Crystals that contain hydrogen: elastic constant C44 and band gap

In VASP, with PBE, the elastic constant C44 and band gap were calculated for 10 crystals that contain hydrogen, and the table reports the results.

| crystal | structure | C44 (GPa) | band gap (eV) |
|---|---|---|---|
| LaH2Cl | P6/mmm | 0 | 1.838 |
| KNaHI | P4mm | 1 | 3.483 |
| FePb2H6 | Fm-3m | 3 | 0.836 |
| AgHF2 | R-3m | 4 | 1.657 |
| ScH2Cl | P6/mmm | 11 | 0.000 |
| GaH3 | Fd-3m | 33 | 0.321 |
| ErH2 | fluorite | 60 | 0.000 |
| NbH2 | fluorite | 89 | 0.000 |
| VH2 | fluorite | 96 | 0.000 |
| CrH2 | fluorite | 101 | 0.000 |

Where the band gap is larger, the elastic constant C44 is usually lower. With a band gap of 3.483 eV, KNaHI exceeds LaH2Cl (1.838 eV) in this respect, yet the elastic constant C44 of KNaHI, 1 GPa, is higher than that of LaH2Cl, 0 GPa.